### Density and volume per atom for a set of crystals that contain niobium

For 6 crystals that contain niobium, the table gives the density and volume per atom as calculated with PBEsol. The calculations were run in the unnamed plane-wave code. I added the mean atomic mass for comparison. It comes from the formula, not from the calculations.

\begin{tabular}{lrrr}
\hline
crystal & mean atomic mass (u) & density (g/cm³) & volume per atom (Å³) \\
\hline
NbAl6W (Cmmm) & 54.83 & 6.0 & 15.22 \\
TaNb2WO8 (Cmm2) & 56.55 & 8.2 & 11.52 \\
HfTi2Nb3CN5 (Cm) & 52.92 & 8.4 & 10.40 \\
NbGeSb (P4/nmm) & 95.77 & 8.5 & 18.67 \\
Ti3Nb3Bi2 (R32) & 105.03 & 9.5 & 18.34 \\
TiTaNb2 (Heusler) & 103.66 & 10.0 & 17.24 \\
\hline
\end{tabular}

On the whole, the mean atomic mass tends to be higher where the density is higher. HfTi2Nb3CN5 and NbAl6W go against this. The density of HfTi2Nb3CN5 is higher (8.4 g/cm³ against 6.0 g/cm³), but its mean atomic mass is lower than that of NbAl6W (52.92 u against 54.83 u). The volume per atom explains why NbAl6W comes out less dense than HfTi2Nb3CN5 despite its heavier atoms. Each atom in NbAl6W has 15.22 Å³, while in HfTi2Nb3CN5 it has 10.40 Å³. The density ranges from 6.0 g/cm³ for NbAl6W to 10.0 g/cm³ for TiTaNb2. On average, the density is 9.3 g/cm³ for the 3 crystals that contain titanium and 7.6 g/cm³ for the remaining ones.